Below are 9 point defects in crystals that contain nitrogen. For each one the table gives the defect formation energy and maximum shift of a host atom, as calculated with SevenNet-0 in SevenNet.

| crystal | crystal structure | defect | defect formation energy (eV) | max. shift of a host atom (Å) |
|---|---|---|---|---|
| TaN | WC type | N vacancy, −2.4% biaxial strain in the (0001) plane, cell of 35 atoms | 3.256 | 0.022 |
| Si5GeN8 | Pm | Ge-on-Si antisite (site 2 of 5), cell of 42 atoms | 2.531 | 0.094 |
| Al3GaIn2N6 | P3m1 | In vacancy (site 2 of 2), cell of 35 atoms | 5.282 | 0.124 |
| NaScNCl | R3m | Sc-on-Na antisite, cell of 52 atoms | −1.411 | 0.186 |
| Ga3InN4 | P3m1 | N vacancy (site 2 of 4), cell of 31 atoms | 3.795 | 0.199 |
| Zr2N | P4_2/mnm | N vacancy, cell of 23 atoms | −0.440 | 0.277 |
| Ge3N4 | P31c | O interstitial, cell of 29 atoms | 1.193 | 0.313 |
| GaAl3N4 | P3m1 | Ga interstitial, cell of 33 atoms | 7.356 | 0.914 |
| HfTa2Nb3N6 | Amm2 | C interstitial, cell of 25 atoms | 2.305 | 1.202 |

Knowing the defect formation energy of a crystal in this set tells you little about its maximum shift of a host atom. Of all entries, the C interstitial in HfTa2Nb3N6 has the largest maximum shift of a host atom at 1.202 Å, and the N vacancy in TaN has the smallest maximum shift of a host atom at 0.022 Å. Every defect is neutral. The energies count atoms as exchanged with the pure elements.